### Manganese-doped crystals compared by distance to the site's neighbours and change in volume per atom

Below are 14 manganese-doped crystals with their distance to the site's neighbours and change in volume per atom. The values come from SevenNet-l3i5 calculations in SevenNet.

```
crystal     crystal structure                                                               defect  mean distance to neighbours (Å)  change in volume (%)
ZnSb2O4              P4_2/mbc                                           Mn-doped, cell of 28 atoms                            2.195                  1.54
Cu2ZnSnSe4                I-4  Mn-doped, +2.4% biaxial strain in the (001) plane, cell of 32 atoms                            2.523                  0.95
AlNi                     R-3m                                           Mn-doped, cell of 32 atoms                            2.629                  0.70
AgCl                rock salt                                           Mn-doped, cell of 32 atoms                            2.542                  0.33
FeSi                    P2_13                                           Mn-doped, cell of 32 atoms                            2.548                  0.15
WN                    WC type                                           Mn-doped, cell of 36 atoms                            2.247                  0.09
Ni                        fcc                                           Mn-doped, cell of 27 atoms                            2.482                 -0.03
CdS                      Imm2    Mn-doped, −1% biaxial strain in the (110) plane, cell of 32 atoms                            2.420                 -0.79
CdSe                 wurtzite                                           Mn-doped, cell of 36 atoms                            2.576                 -0.83
SrTiO3                 I4/mcm                                           Mn-doped, cell of 40 atoms                            1.942                 -0.85
ZrTaC2                 P4/mmm                                           Mn-doped, cell of 32 atoms                            2.257                 -0.86
Ta2NbRu3               P4/mmm                                           Mn-doped, cell of 24 atoms                            2.935                 -1.22
ZrTa4C5                  R-3m                                           Mn-doped, cell of 40 atoms                            2.246                 -1.24
Ti3NbSi8                   Cm                                           Mn-doped, cell of 24 atoms                            2.569                 -2.07
```

The extremes of change in volume per atom are Mn-doped ZnSb2O4 with 1.54 % and Mn-doped Ti3NbSi8 with -2.07 %. The change in volume per atom does not follow the distance to the site's neighbours in any evident way in these data. Crystals that contain tantalum (3 of them) have an average change in volume per atom of -1.11 %, and the others one of -0.07 %. A similar distance to the site's neighbours need not mean a similar change in volume per atom: Mn-doped FeSi and Mn-doped Ti3NbSi8 have distances to the site's neighbours of 2.548 Å and 2.569 Å but changes in volume per atom of 0.15 % and -2.07 %.